This table gives calculated values of the outward shift of the neighbours and density of states near the Fermi level for 7 point defects in crystals that contain rhodium. All values come from PBEsol calculations run in GPAW.

```
crystal  crystal structure                                                                defect  mean outward shift of neighbours (Å)  DOS within 0.4 eV of the Fermi level (states/eV per atom)
RhTe2                 Pa-3                                   Rh-on-Te antisite, cell of 24 atoms                                -0.071                                                        0.6
RhTe             NiAs type                                   Rh-on-Te antisite, cell of 32 atoms                                -0.064                                                        0.7
RhMo                  R-3m  Rh vacancy, −1% biaxial strain in the (0001) plane, cell of 31 atoms                                -0.021                                                        1.0
Al5Rh                 Amm2                                          Rh vacancy, cell of 35 atoms                                -0.013                                                        0.4
Rh3Si2               P-3m1                    Si-on-Rh antisite (11-fold site), cell of 30 atoms                                -0.009                                                        0.3
Li2GaRh              F-43m                                   Rh-on-Ga antisite, cell of 32 atoms                                 0.010                                                        0.4
RhB              NiAs type                                          Rh vacancy, cell of 31 atoms                                 0.020                                                        0.2
```

The outward shift of the neighbours ranges from -0.071 Å for the Rh-on-Te antisite in RhTe2 to 0.020 Å for the Rh vacancy in RhB. The outward shift of the neighbours and the density of states near the Fermi level tend to move in opposite directions in this table, although not every pair of crystals follows the pattern. Not every pair fits. Take the Rh vacancy in RhMo (outward shift of the neighbours -0.021 Å, density of states near the Fermi level 1.0 states/eV per atom) and the Rh-on-Te antisite in RhTe2 (outward shift of the neighbours -0.071 Å, density of states near the Fermi level 0.6 states/eV per atom): the Rh vacancy in RhMo has the larger outward shift of the neighbours, yet its density of states near the Fermi level is higher.